Here we have calculated the mean nearest-neighbour distance and surface energy for 14 films that contain tantalum, using SevenNet-0 as the method and SevenNet as the program, and collected the results in a table.

```
crystal           crystal structure    film  mean nearest-neighbour distance (Å)  surface energy (J/m²)
TaW(100)                       Cmmm   6.5 Å                                2.693                  3.454
Ta5RuW4(110)                 P4/mmm   6.8 Å                                2.703                  2.945
TaMo(100)                      Cmmm  11.2 Å                                2.713                  2.779
Ta2AsP(010)                    Imm2   6.8 Å                                2.551                  1.837
NaTaN2(11-20)                  R-3m   4.7 Å                                2.148                  1.797
TaSi2(0001)                  P6_222   4.4 Å                                2.595                  1.712
ScTaMnCo(110)                  P4mm   8.6 Å                                2.560                  1.696
TaPd3(100)                   I4/mmm   3.9 Å                                2.614                  1.504
TaN(10-10)                NiAs type  10.0 Å                                2.181                  1.453
ZrTa2Ga9(100)                  C2/m   6.9 Å                                2.655                  0.949
Li2TaNbO6(11-20)                R-3  10.3 Å                                1.909                  0.884
Ta2O5(010)                     Pmmn   6.6 Å                                1.939                  0.613
TaGaO4(010)                  Pmc2_1  10.0 Å                                1.953                  0.304
LiTaO3(0001)                    R-3  19.3 Å                                1.966                  0.267
```

If we sort the table by surface energy, TaW(100) comes out on top with 3.454 J/m², and LiTaO3(0001) sits at the bottom with 0.267 J/m². The surface energy and the mean nearest-neighbour distance generally go up together here: where the surface energy is higher, the mean nearest-neighbour distance is usually larger too.

We should not expect the rule to hold for every pair. For NaTaN2(11-20) and ZrTa2Ga9(100), the surface energy values are 1.797 J/m² and 0.949 J/m², so NaTaN2(11-20) has the higher one, but the mean nearest-neighbour distance values are 2.148 Å and 2.655 Å, and the mean nearest-neighbour distance of NaTaN2(11-20) is smaller. Likewise, Ta2AsP(010) and TaPd3(100) do not follow the pattern. With 1.837 J/m², Ta2AsP(010) has the higher surface energy, compared with 1.504 J/m² for TaPd3(100), and yet the mean nearest-neighbour distance of Ta2AsP(010), which is 2.551 Å, is smaller than that of TaPd3(100), which is 2.614 Å. It can also help to split the table into groups. The 4 crystals that contain oxygen have a mean surface energy of 0.517 J/m², while the rest have a mean of 2.013 J/m².